Values of density of states near the Fermi level, Fermi velocity and lattice parameter a obtained for crystals with the antifluorite structure

Using GPAW with PBEsol, the density of states near the Fermi level, Fermi velocity and lattice parameter a were computed for 9 crystals with the antifluorite structure. The table below summarises the results.

```
crystal  DOS within 0.2 eV of the Fermi level (states/eV per atom)  mean Fermi velocity (×10⁵ m/s)   a (Å)
In2Pt                                                         0.38                           11.51  6.3598
Ga2Pt                                                         0.38                           10.70  5.9300
Zn2Ge                                                         0.21                           10.35  5.9422
Zn2Si                                                         0.22                           10.03  5.8174
Al2Pt                                                         0.39                           10.02  5.9047
Rh2P                                                          0.32                            8.57  5.5051
Pt2P                                                          0.93                            3.85  5.7032
Ti2Co                                                         0.96                            2.85  5.7217
V2Co                                                          1.76                            2.37  5.4916
```

The highest density of states near the Fermi level in the table was that of V2Co (1.76 states/eV per atom), and the lowest was that of Zn2Ge (0.21 states/eV per atom). Crystals with a higher density of states near the Fermi level tended to have a lower Fermi velocity. One exception was In2Pt, whose density of states near the Fermi level of 0.38 states/eV per atom was higher than the 0.22 states/eV per atom of Zn2Si, while its Fermi velocity, 11.51 ×10⁵ m/s, was higher than that of Zn2Si, 10.03 ×10⁵ m/s.